**Calculated change in volume per atom and distance to the site's neighbours for germanium-doped crystals**

For 11 germanium-doped crystals, the change in volume per atom and distance to the site's neighbours were calculated with PBE, using VASP, and the results are collected in the following table.

\begin{tabular}{lrrrr}
\hline
crystal & crystal structure & defect & change in volume (\%) & mean distance to neighbours (Å) \\
\hline
ZrHfSi2O8 & I-4m2 & Ge-doped, cell of 36 atoms & 1.346 & 1.7453 \\
GaFe3O6 & R3 & Ge-doped, cell of 40 atoms & 0.033 & 1.9480 \\
Al2GaN3 & Cm & Ge-doped, cell of 24 atoms & 2.425 & 1.9865 \\
In2O3 & R-3c & Ge-doped, cell of 30 atoms & -1.188 & 2.0133 \\
NiCu2 & fluorite & Ge-doped, cell of 24 atoms & 0.891 & 2.3255 \\
Ga4PN3 & P3m1 & Ge-doped, cell of 32 atoms & 0.422 & 2.3681 \\
Cu3AsSe4 & I-42m & Ge-doped, cell of 32 atoms & -0.526 & 2.4526 \\
LaSi2 & I4\_1/amd & Ge-doped, cell of 30 atoms & 0.574 & 2.4918 \\
Cs2TiPS & Pmmm & Ge-doped, cell of 25 atoms & 1.049 & 2.6935 \\
AlSb & wurtzite & Ge-doped, cell of 36 atoms & 0.450 & 2.7593 \\
Al3Ag & C2/m & Ge-doped, cell of 36 atoms & 0.231 & 2.9092 \\
\hline
\end{tabular}

For this set, the distance to the site's neighbours and the change in volume per atom appear to be unrelated. The largest distance to the site's neighbours is found for Ge-doped Al3Ag and the smallest for Ge-doped ZrHfSi2O8. The distance to the site's neighbours of Ge-doped GaFe3O6, 1.9480 Å, lies close to that of Ge-doped Al2GaN3, 1.9865 Å. The change in volume per atom, however, is 0.033 % for Ge-doped GaFe3O6 and 2.425 % for Ge-doped Al2GaN3.